# Calculated outward shift of the neighbours, maximum shift of a host atom and defect formation energy of point defects in crystals that contain niobium

Calculated with MACE-MPA-0 in MACE, the outward shift of the neighbours, maximum shift of a host atom and defect formation energy of 10 point defects in crystals that contain niobium are set out below.

| crystal | crystal structure | defect | mean outward shift of neighbours (Å) | max. shift of a host atom (Å) | defect formation energy (eV) |
|---|---|---|---|---|---|
| Nb2CO | R-3m | Nb vacancy, cell of 27 atoms | 0.09 | 0.179 | 1.024 |
| Nb2C | Pnma | Nb vacancy (site 1 of 2), cell of 23 atoms | 0.01 | 0.127 | 3.192 |
| Ta2NbAl12W | Pmmm | Al vacancy (site 5 of 6), cell of 31 atoms | -0.03 | 0.058 | 1.771 |
| Ta2NbN3 | P-6 | Nb-on-Ta antisite (6-fold site), cell of 36 atoms | 0.02 | 0.024 | 0.137 |
| NbMo | Cmmm | Mo vacancy, cell of 31 atoms | 0.00 | 0.038 | 3.320 |
| NbGaC2 | P6_3mc | Ga-on-Nb antisite, cell of 32 atoms | -0.01 | 0.057 | 1.862 |
| NbSi2 | P6_422 | Nb vacancy, cell of 26 atoms | -0.05 | 0.138 | 1.853 |
| TaNbCN | P3m1 | N-on-C antisite, cell of 36 atoms | -0.01 | 0.023 | -1.602 |
| Nb | bcc | Nb vacancy, cell of 31 atoms | -0.06 | 0.064 | 2.695 |
| MgNbPt2 | P4/mmm | Nb vacancy, cell of 31 atoms | -0.05 | 0.118 | 2.308 |

The largest outward shift of the neighbours in the table belongs to the Nb vacancy in Nb2CO, at 0.09 Å, and the smallest to the Nb vacancy in Nb, at -0.06 Å. Judged from this table, defect formation energy and outward shift of the neighbours are not related in any obvious manner.

Only neutral defects are included, and their energies are stated relative to the pure elements as the source and sink of atoms.